The table below lists 11 point defects in crystals that contain aluminium with their distance to the site's neighbours and substitution energy. All of these values come from MACE-MPA-0 calculations run in MACE.

```
crystal        crystal structure                                                                defect  mean distance to neighbours (Å)  substitution energy (eV)
AlBN2                        R3m                                            Si-doped, cell of 32 atoms                            2.030                       4.7
Zn3Al2S6                      R3                                            As-doped, cell of 33 atoms                            2.371                       2.1
Al2InAsP2                   P3m1                                            Ge-doped, cell of 24 atoms                            2.470                       1.6
AlGa2In3As3P3                 Cm                                            Ge-doped, cell of 48 atoms                            2.602                       1.1
Al4AsP3                      R3m                                            Te-doped, cell of 32 atoms                            2.673                       0.9
Ta3AlC2                 P6_3/mmc                                            Si-doped, cell of 48 atoms                            2.941                       0.5
TaNbAl6                     Cmmm  Zr-doped, −0.75% biaxial strain in the (010) plane, cell of 32 atoms                            2.836                       0.0
AlGaInSb3                   Pmm2                                            Te-doped, cell of 24 atoms                            2.775                      -0.1
TiAlC2                      R-3m                                             S-doped, cell of 28 atoms                            2.371                      -1.7
AlGa3P2N2                   P3m1                                             O-doped, cell of 32 atoms                            2.239                      -2.1
AlIn5N6                     P3m1                                             O-doped, cell of 48 atoms                            2.256                      -2.8
```

Of all the crystals here, Si-doped Ta3AlC2 has the largest distance to the site's neighbours, at 2.941 Å, and Si-doped AlBN2 has the smallest, at 2.030 Å. If you look for a relation between the substitution energy and the distance to the site's neighbours here, you won't find a clear one. For the 3 crystals that contain nitrogen, the distance to the site's neighbours averages 2.175 Å, compared with 2.630 Å for the remaining ones. All defects here are neutral. Their energies assume that atoms are exchanged with the pure elements.